For 14 crystals with the cubic perovskite structure, we report the width of the top valence band, shortest interatomic distance and volume per atom as obtained from calculations with r2SCAN, run in the unnamed code. The column with the mean atomic mass is taken from the formula of each crystal rather than from the calculations.

```
crystal  mean atomic mass (u)  top valence band width (eV)  shortest distance (Å)  volume per atom (Å³)
LaAlO3                   42.8                          1.1                  1.893                 10.86
SrTiO3                   36.7                          1.1                  1.953                 11.93
CaTiO3                   27.2                          1.1                  1.926                 11.43
CsSnI3                  126.5                          2.4                  3.113                 48.25
CsPbCl3                  89.3                          2.5                  2.837                 36.52
TlCdBr3                 111.3                          0.7                  2.731                 32.60
CsPbBr3                 116.0                          2.0                  2.969                 41.87
CsPbI3                  144.2                          1.4                  3.167                 50.79
BaZrO3                   55.3                          0.9                  2.102                 14.87
MnTlF3                   63.3                          4.9                  2.119                 15.23
PbTiO3                   60.6                          1.3                  1.968                 12.19
BaSnO3                   60.8                          1.0                  2.066                 14.10
BaTiO3                   46.6                          1.0                  1.997                 12.74
KTaO3                    53.6                          1.1                  1.995                 12.70
```

The order of the crystals by volume per atom matches their order by shortest interatomic distance entry for entry. The 4 crystals that contain caesium have a mean shortest interatomic distance of 3.022 Å, compared with 2.075 Å for the rest.